This table gives the Debye temperature and minimum optical phonon frequency of 7 crystals that contain cadmium. All values were calculated with Stillinger-Weber using LAMMPS.

| crystal | elastic Debye temperature (K) | min. optical phonon at Γ (cm⁻¹) |
|---|---|---|
| ZnCd3Te4 (P3m1) | 193 | 34 |
| Zn2CdTe2S (Cm) | 252 | 73 |
| ZnCd2Hg2Te5 (Imm2) | 168 | 32 |
| Zn2Cd3TeSe4 (Cm) | 253 | 72 |
| Zn2Cd3Hg3Se8 (Cmm2) | 220 | 52 |
| Cd5Se4S (Imm2) | 268 | 64 |
| Zn5CdHg2Se8 (Pm) | 237 | 41 |

In general, the Debye temperature is higher where the minimum optical phonon frequency is higher, though not in every case. The tendency does not hold for Zn2CdTe2S and Cd5Se4S. The minimum optical phonon frequency of Zn2CdTe2S is higher (73 cm⁻¹, against 64 cm⁻¹ for Cd5Se4S). Its Debye temperature is lower (252 K, against 268 K).

In this set, the Debye temperature is highest for Cd5Se4S and lowest for ZnCd2Hg2Te5. The 4 crystals that contain selenium have a mean Debye temperature of 244 K, compared with 204 K for the others.